Volume per atom and effective electron mass were calculated for 10 crystals that contain oxygen with vdW-DF-C09 in SIESTA and are collected below.

| crystal | structure | volume per atom (Å³) | electron mass (mₑ) |
|---|---|---|---|
| CuBiO2 | Immm | 16.38 | 0.340 |
| PbZrO3 | cubic perovskite | 14.35 | 0.267 |
| RuO4 | C2/c | 14.01 | 2.441 |
| RbNbO3 | cubic perovskite | 13.10 | 0.368 |
| Sr2TiSnO6 | P4/mmm | 12.79 | 0.642 |
| GeSnO4 | I-4m2 | 12.68 | 0.211 |
| Mg2HfTiO6 | Fm-3m | 12.17 | 0.277 |
| La2ScAlO6 | R-3 | 11.98 | 2.027 |
| SiGeSn2O8 | C2/m | 10.65 | 0.199 |
| MgAl2SiO6 | P-6m2 | 9.64 | 0.368 |

The largest effective electron mass belongs to RuO4 (2.441 mₑ) and the smallest to SiGeSn2O8 (0.199 mₑ). Effective electron mass versus volume per atom: no discernible pattern. Volume per atom is almost the same for Mg2HfTiO6 and La2ScAlO6, 12.17 Å³ and 11.98 Å³. Effective electron mass differs clearly: 0.277 mₑ and 2.027 mₑ.